Results for single layers: mean nearest-neighbour distance and band gap

We calculate the mean nearest-neighbour distance and band gap of 19 single layers with PBE, using GPAW 26.7.0, and collect the results in the table below.

| crystal | mean nearest-neighbour distance (Å) | band gap (eV) |
|---|---|---|
| Sb2I3Br2Cl | 2.853 | 2.38 |
| GeC | 1.879 | 2.09 |
| W2TeS3 | 2.468 | 1.56 |
| AlGa5Te5Se | 2.558 | 1.38 |
| ZnSnSe2 | 2.581 | 1.35 |
| Ga4Te3S | 2.532 | 1.16 |
| VReSe3S | 2.429 | 0.93 |
| GeBiSbTeSe3 | 2.868 | 0.93 |
| ZrHfSeS3 | 2.580 | 0.88 |
| TiS2 | 2.431 | 0.74 |
| As2Te2S | 2.746 | 0.73 |
| Si2Pb2TeSe3S4 | 2.390 | 0.53 |
| Hf3Te2SeS3 | 2.647 | 0.29 |
| HfTe5 | 2.899 | 0.00 |
| TaNb2MoSe4S4 | 2.489 | 0.00 |
| VPbPCl | 2.483 | 0.00 |
| LiS4Br | 2.180 | 0.00 |
| HfTaTe2S2 | 2.611 | 0.00 |
| Zr2Ti2Te5Se3 | 2.691 | 0.00 |

We find no clear connection between the mean nearest-neighbour distance and the band gap here.